**Computed lattice parameter c and lattice parameter b of crystals of space group Immm that contain carbon**

Calculations with PBEsol in SIESTA 5.4.2 provided the lattice parameter c and lattice parameter b of the 9 crystals of space group Immm that contain carbon collected in the following table.

```
crystal   c (Å)   b (Å)
Zr2NbCN2  9.661  4.5006
Ti2VC3    9.005  4.2408
Zr2VCN2   9.476  4.4164
Ti3CN2    9.021  4.2384
TaNb2C3   9.458  4.4556
Hf3CN2    9.654  4.5338
Cr3CN2    8.651  4.0286
Zr2HfCN2  9.739  4.5755
HfTi2C3   9.356  4.4267
```

The largest lattice parameter c in the table belongs to Zr2HfCN2, with 9.739 Å. The smallest lattice parameter c is that of Cr3CN2, with 8.651 Å. The table shows a tendency for the lattice parameter c to increase along with the lattice parameter b, such that crystals with a larger lattice parameter b mostly have a larger lattice parameter c. A counterexample is provided by Ti2VC3 and Ti3CN2. With a lattice parameter b of 4.2408 Å, Ti2VC3 exceeds the 4.2384 Å of Ti3CN2 in this respect, yet its lattice parameter c is smaller: 9.005 Å, as opposed to 9.021 Å for Ti3CN2. Among the crystals in the table, 3 contain zirconium. Their mean lattice parameter c is 9.625 Å, compared with 9.191 Å for the remainder.